## Calculated surface energy and density of states near the Fermi level of films with (001) faces that contain palladium

We calculated the surface energy and density of states near the Fermi level of 13 films with (001) faces that contain palladium with PBEsol, using the unnamed code, and list them in the following table.

| crystal | crystal structure | film | surface energy (J/m²) | DOS within 0.2 eV of the Fermi level (states/eV per atom) |
|---|---|---|---|---|
| NiPd2RuGe2(001) | P-4m2 | 6.4 Å | 1.40 | 1.159 |
| PdSe2(001) | Pa-3 | 15.8 Å | 0.37 | 0.568 |
| Pd4S(001) | P-42_1c | 8.3 Å | 1.57 | 0.614 |
| PdSi(001) | Pnma | 12.2 Å | 1.81 | 0.400 |
| NiPd(001) | C2/m | 13.0 Å | 2.10 | 1.552 |
| ThPd(001) | Pnma | 11.6 Å | 1.57 | 1.080 |
| PdPtSiGe(001) | P2_1/m | 12.2 Å | 1.25 | 0.329 |
| NiPdGe(001) | P4/nmm | 12.4 Å | 1.28 | 0.200 |
| Pd(001) | fcc | 7.8 Å | 1.92 | 2.086 |
| NiPdSiGe(001) | P2_1/m | 12.0 Å | 1.47 | 0.390 |
| AlPd8(001) | I4/mmm | 5.8 Å | 1.95 | 1.269 |
| V4Pd5(001) | I4/mmm | 7.4 Å | 2.21 | 1.102 |
| PdGe(001) | Pnma | 12.4 Å | 1.44 | 0.434 |

The highest density of states near the Fermi level in the table belongs to Pd(001) (2.086 states/eV per atom), the lowest density of states near the Fermi level to NiPdGe(001) (0.200 states/eV per atom). Crystals with a higher density of states near the Fermi level tend to have a higher surface energy as well. The trend does not hold for NiPd2RuGe2(001) and PdSi(001), among others: NiPd2RuGe2(001) has the higher density of states near the Fermi level of the two (1.159 states/eV per atom against 0.400 states/eV per atom) but a lower surface energy (1.40 J/m² against 1.81 J/m²).